## Results for crystals of space group R3m: minimum direct gaps

Calculations with PBEsol0 in the unnamed code have given us the minimum direct gaps of 6 crystals of space group R3m, which are set out in the table below. We took the crystal structures as relaxed earlier with PBEsol. The column for mean atomic mass is derived from the formulas alone and required no calculation.

```
crystal     minimum direct gap (eV)  mean atomic mass (u)
MgZn4O5                        3.31                    37
Ga3In2P5                       2.28                    59
BeHg4Te4Se                     0.63                   140
MgHg4Te4Se                     0.58                   142
ZnHg4Te4Se                     0.52                   146
CdHg4Te4Se                     0.48                   150
```

Without a single exception, the crystals fall in opposite sequences when they are ranked by mean atomic mass and by minimum direct gap. Among these crystals, MgZn4O5 has the largest minimum direct gap, at 3.31 eV, while CdHg4Te4Se has the smallest, at 0.48 eV.